# Calculated density, mean nearest-neighbour distance and formation energy across crystals that contain niobium

Listed below are 10 crystals that contain niobium with their density, mean nearest-neighbour distance and formation energy, all calculated with MACE-MPA-0 in MACE.

```
crystal	structure	density (g/cm³)	mean nearest-neighbour distance (Å)	formation energy (eV/atom)
Ta5NbSb2	P-4m2	13.89	2.7212	-0.1305
Hf3NbN2	Amm2	12.04	2.2059	-1.2053
TaNbC2	Fd-3m	10.92	2.2378	-0.5933
NbMnGe	P-62m	8.15	2.5302	-0.3689
Nb7MoN8	Pmmm	8.10	2.2009	-0.8225
ScNbPb2O6	Fm-3m	7.74	2.2017	-2.3857
TaNb3As6P2	Cm	7.63	2.5875	-0.5504
Nb3VN4	Pm-3m	7.62	2.1901	-0.9390
Sc2TaNbO8	I-4	6.02	1.9517	-3.2115
SrNb6O16	Amm2	4.82	1.9959	-2.7948
```

Among all entries, Ta5NbSb2 shows the largest mean nearest-neighbour distance (2.7212 Å) and Sc2TaNbO8 the smallest (1.9517 Å). Sorting by formation energy shows a tendency: the higher the formation energy, the larger the mean nearest-neighbour distance, with some departures. Nb7MoN8 and Hf3NbN2 run against this tendency: Nb7MoN8 has the higher formation energy of the two (−0.8225 eV/atom against −1.2053 eV/atom), yet its mean nearest-neighbour distance is smaller (2.2009 Å against 2.2059 Å).